### Table of linear thermal expansion coefficient at 300 K and lattice parameter a, crystals of space group I4/mmm that contain ruthenium

For 10 crystals of space group I4/mmm that contain ruthenium, linear thermal expansion coefficient at 300 K and lattice parameter a were calculated with PET-OMAD-S, using UPET. The results are tabulated below.

| crystal | linear thermal expansion at 300 K (×10⁻⁶/K) | a (Å) |
|---|---|---|
| Al3Ru2 | 8.8 | 3.07 |
| Al2Ru | 8.9 | 3.12 |
| YRu2P2 | 9.5 | 4.01 |
| LaRu2P2 | 13.1 | 4.01 |
| LuRu2Si2 | 7.7 | 4.10 |
| BaRu2As2 | 10.9 | 4.16 |
| CaRu2As2 | 12.9 | 4.17 |
| LaRu2As2 | 17.1 | 4.18 |
| YRu2Ge2 | 8.7 | 4.20 |
| CaRu2Ge2 | 10.8 | 4.22 |

Within these crystals, lattice parameter a says little about linear thermal expansion coefficient at 300 K. For the 3 crystals that contain arsenic, the mean linear thermal expansion coefficient at 300 K comes to 13.6 ×10⁻⁶/K. The other crystals give 9.6 ×10⁻⁶/K.